Net spin moments per atom in a set of crystals of four elements

For this report, the net spin moments per atom of 10 crystals of four elements were calculated with PBEsol using SIESTA, and the results are collected in the following table. The mean atomic mass in the table is not a result of the calculations, since it follows directly from the chemical formula.

| crystal | structure | net moment per atom (μB) | mean atomic mass (u) |
|---|---|---|---|
| Ti2TaRuO8 | Immm | 0.04 | 42 |
| K4Na2MnCl8 | I4/mmm | 0.33 | 36 |
| Ta2NbMnO8 | Imm2 | 0.34 | 53 |
| Zr3HfCr2N6 | P-62m | 0.22 | 53 |
| ZrHfCo4Ni4 | Cmmm | 0.62 | 74 |
| RbNaCuBr4 | I-4m2 | 0.00 | 70 |
| K2Ni3SbO8 | R-3m | 0.21 | 36 |
| CrFeNiPt | Pmm2 | 0.00 | 90 |
| Sr2FeClO3 | P4/nmm | 0.62 | 45 |
| Cs3Ti2CrF12 | Amm2 | 0.28 | 43 |

There is no clear link between the mean atomic mass and the net spin moment per atom in the data collected here.